# The electron affinity, band gap, surface energy relative to the bulk and H2 and ionisation energy of films with (11-20) faces that contain germanium

The following table gives the electron affinity, band gap, surface energy relative to the bulk and H2 and ionisation energy of 12 films with (11-20) faces that contain germanium. Every value in it was calculated with PBEsol in VASP.

```
crystal          crystal structure             film  electron affinity (eV)  band gap (eV)  surface energy against bulk and H2 (J/m²)  ionisation energy (eV)
Si3Ge2Sn(11-20)               P3m1  8.0 Å, H-capped                     3.5           1.05                                       0.16                   4.561
Si3Ge(11-20)                  P3m1  3.9 Å, H-capped                     2.7           2.84                                       0.21                   5.571
SiGe2Sn3(11-20)               P3m1  8.6 Å, H-capped                     3.8           0.74                                       0.23                   4.535
SiGe(11-20)               wurtzite  3.9 Å, H-capped                     2.6           2.90                                       0.24                   5.520
SiGe2Sn(11-20)                P3m1  6.2 Å, H-capped                     3.2           1.77                                       0.24                   5.001
SiGe2(11-20)                  P3m1  4.0 Å, H-capped                     2.9           2.06                                       0.25                   4.944
SiGe3(11-20)                  P3m1  7.9 Å, H-capped                     3.3           1.36                                       0.29                   4.687
Ge5Sn(11-20)                  P3m1  4.1 Å, H-capped                     3.2           1.65                                       0.31                   4.897
SiGe3Sn2(11-20)               P3m1  4.2 Å, H-capped                     3.2           1.72                                       0.31                   4.934
Ge3Sn(11-20)                  P3m1  6.2 Å, H-capped                     3.2           1.72                                       0.32                   4.957
Ge2Sn(11-20)                 P-3m1  4.2 Å, H-capped                     3.3           1.58                                       0.34                   4.910
GeSn(11-20)               wurtzite  8.6 Å, H-capped                     3.5           1.12                                       0.41                   4.665
```

As a rough rule, the larger the band gap, the higher the ionisation energy, with some exceptions. Not every pair fits. For SiGe(11-20) and Si3Ge(11-20) the band gap is 2.90 eV and 2.84 eV, the ionisation energy 5.520 eV and 5.571 eV, so SiGe(11-20) has the lower ionisation energy in spite of its larger band gap. If we sort the table by ionisation energy, SiGe2Sn3(11-20) comes at one end with 4.535 eV and Si3Ge(11-20) at the other with 5.571 eV. Splitting the table into the 8 crystals that contain tin and the rest, I find mean values of ionisation energy of 4.808 eV and 5.181 eV.